## Results for crystals of space group C2: band gap and density

Collected below are the band gap and density of 10 crystals of space group C2, obtained from PBE calculations carried out with SIESTA 5.4.2. Only the mean atomic mass is independent of the calculations. It is obtained from the formula of each crystal.

| crystal | band gap (eV) | density (g/cm³) | mean atomic mass (u) |
|---|---|---|---|
| LaYNb2O8 | 3.576 | 5.57 | 45.1 |
| Li4C2SO5 | 3.565 | 2.00 | 13.7 |
| Si2SnO6 | 2.941 | 3.56 | 30.1 |
| Al4N3F3 | 2.834 | 3.41 | 20.7 |
| Si2SnS6 | 1.213 | 2.79 | 40.8 |
| Si2SnSe6 | 0.584 | 4.18 | 72.1 |
| Zn2CdO3 | 0.310 | 5.86 | 48.5 |
| TaNb3P4 | 0.000 | 7.56 | 72.9 |
| Si3Sn | 0.000 | 3.87 | 50.7 |
| CdAu10Sn | 0.000 | 16.18 | 183.4 |

At the upper end of the density values stands CdAu10Sn with 16.18 g/cm³. The lower end is held by Li4C2SO5, with 2.00 g/cm³. A higher mean atomic mass generally goes along with a higher density in this table. Counter to this trend, the mean atomic mass of Si2SnSe6 (72.1 u) is higher than that of Zn2CdO3 (48.5 u), and yet the density of Si2SnSe6 (4.18 g/cm³) is lower than that of Zn2CdO3 (5.86 g/cm³). In Si2SnSe6 each atom occupies more space than in Zn2CdO3, at 28.6 Å³ compared with 13.7 Å³. That alone explains why Si2SnSe6 is the less dense crystal, even with its heavier atoms, since density is mean atomic mass divided by volume per atom. In the series Si2SnO6 3.56 g/cm³, Si2SnS6 2.79 g/cm³, Si2SnSe6 4.18 g/cm³, one element is replaced at each step by the next member down its group, but the density does not change in one direction throughout.